This data set contains 14 films that contain silicon. For each, GPAW 26.7.0 with PBE0@PBE provides the calculated electron affinity, minimum direct gap and ionisation energy. All structures use geometries that r2SCAN relaxed beforehand.

```json
[
  {"crystal": "SiO2(0001)", "crystal structure": "P3_221", "film": "5.5 Å", "electron affinity (eV)": 3.7, "minimum direct gap (eV)": 6.4, "ionisation energy (eV)": 10.0},
  {"crystal": "SiGeO4(110)", "crystal structure": "C222_1", "film": "14.9 Å", "electron affinity (eV)": 3.0, "minimum direct gap (eV)": 7.0, "ionisation energy (eV)": 10.0},
  {"crystal": "SnSiO4(010)", "crystal structure": "P2_12_12", "film": "9.8 Å", "electron affinity (eV)": 4.4, "minimum direct gap (eV)": 4.5, "ionisation energy (eV)": 8.8},
  {"crystal": "ZnSi2SnO6(001)", "crystal structure": "C2/c", "film": "7.7 Å", "electron affinity (eV)": 2.6, "minimum direct gap (eV)": 5.0, "ionisation energy (eV)": 7.6},
  {"crystal": "Li2SiO3(110)", "crystal structure": "Cmc2_1", "film": "4.7 Å", "electron affinity (eV)": 1.1, "minimum direct gap (eV)": 6.2, "ionisation energy (eV)": 7.3},
  {"crystal": "LiSi2N3(110)", "crystal structure": "Cmc2_1", "film": "13.8 Å", "electron affinity (eV)": 1.0, "minimum direct gap (eV)": 6.0, "ionisation energy (eV)": 6.7},
  {"crystal": "SiC(110)", "crystal structure": "zinc blende", "film": "6.2 Å, H-capped", "electron affinity (eV)": 2.0, "minimum direct gap (eV)": 4.1, "ionisation energy (eV)": 6.1},
  {"crystal": "Si3Sn(110)", "crystal structure": "C2/m", "film": "11.6 Å, H-capped", "electron affinity (eV)": 3.1, "minimum direct gap (eV)": 3.1, "ionisation energy (eV)": 5.4},
  {"crystal": "Si5Ge(100)", "crystal structure": "Imm2", "film": "7.8 Å, H-capped", "electron affinity (eV)": 2.9, "minimum direct gap (eV)": 2.6, "ionisation energy (eV)": 5.4},
  {"crystal": "SiGe(110)", "crystal structure": "zinc blende", "film": "9.8 Å, H-capped", "electron affinity (eV)": 2.8, "minimum direct gap (eV)": 2.3, "ionisation energy (eV)": 5.1},
  {"crystal": "SiGe5(010)", "crystal structure": "Imm2", "film": "12.1 Å, H-capped", "electron affinity (eV)": 2.9, "minimum direct gap (eV)": 2.2, "ionisation energy (eV)": 5.0},
  {"crystal": "Si2Ge3Sn(010)", "crystal structure": "Imm2", "film": "12.1 Å, H-capped", "electron affinity (eV)": 2.9, "minimum direct gap (eV)": 1.9, "ionisation energy (eV)": 4.8},
  {"crystal": "HfSiC2(11-20)", "crystal structure": "R3m", "film": "8.2 Å", "electron affinity (eV)": 2.4, "minimum direct gap (eV)": 2.3, "ionisation energy (eV)": 4.5},
  {"crystal": "ZrSiC2(10-10)", "crystal structure": "P6_3mc", "film": "14.2 Å", "electron affinity (eV)": 2.5, "minimum direct gap (eV)": 1.4, "ionisation energy (eV)": 3.8}
]
```

- At 7.0 eV, the minimum direct gap of SiGeO4(110) is the largest in the table. ZrSiC2(10-10) sits at the other end with 1.4 eV.
- A larger minimum direct gap generally goes with a higher ionisation energy in this table.
- Compare Li2SiO3(110) with SnSiO4(010): Li2SiO3(110) has a larger minimum direct gap (6.2 eV against 4.5 eV), and still its ionisation energy is lower (7.3 eV against 8.8 eV).